We calculated the volume per atom and density of 8 crystals of space group Cm with SevenNet-0, using SevenNet 0.13.0, and list them in the following table. Mean atomic masses follow directly from the formulas and are not calculation results.

```
crystal,volume per atom (Å³),mean atomic mass (u),density (g/cm³)
Li7AgO4,9.677,18,3.15
Sc3AlO6,11.509,26,3.72
GaAl3N4,10.886,26,3.94
Al4Ga4P7N,19.712,39,3.25
Ge4SN4O,15.011,39,4.37
Si2Ge,21.521,43,3.31
MgZnSe2,25.327,62,4.06
GaIn4Sb3As2,32.318,104,5.36
```

The volume per atom is usually larger where the mean atomic mass is higher. Li7AgO4 sits at the bottom of the volume per atom range with 9.677 Å³, and GaIn4Sb3As2 at the top with 32.318 Å³. The mean volume per atom is 12.066 Å³ among the 3 crystals that contain oxygen and 21.953 Å³ among the rest.